Calculated formation energy, density of states near the Fermi level, density and mean nearest-neighbour distance of 11 crystals that contain nitrogen. Method r2SCAN, program GPAW 26.7.0.

| crystal | structure | formation energy (eV/atom) | DOS within 0.2 eV of the Fermi level (states/eV per atom) | density (g/cm³) | mean nearest-neighbour distance (Å) |
|---|---|---|---|---|---|
| Nb2SiN | P4/mmm | -0.22 | 0.577 | 6.8 | 2.39 |
| TaNb2N3 | Immm | -1.08 | 0.448 | 10.5 | 2.17 |
| HfMoN | I-4m2 | -0.84 | 0.468 | 11.9 | 2.17 |
| TaNb3VN5 | Cm | -1.31 | 0.094 | 9.3 | 2.16 |
| TiTaCN | R3m | -1.25 | 0.327 | 10.1 | 2.16 |
| ZrVN2 | R-3m | -1.47 | 0.484 | 6.8 | 2.16 |
| W2MoN3 | P-6m2 | -0.26 | 0.534 | 13.7 | 2.16 |
| Ta2W2CN | P2/m | -0.43 | 0.427 | 16.1 | 2.13 |
| Ta2NbN3 | P-6 | -1.36 | 0.094 | 12.1 | 2.08 |
| CrMoN2 | P-3m1 | -0.46 | 0.638 | 8.1 | 2.06 |
| VN | zinc blende | -0.97 | 1.051 | 5.0 | 1.91 |

Nb2SiN has the largest mean nearest-neighbour distance (2.39 Å), and VN has the smallest mean nearest-neighbour distance (1.91 Å). Between formation energy and mean nearest-neighbour distance there is no clear trend in these data.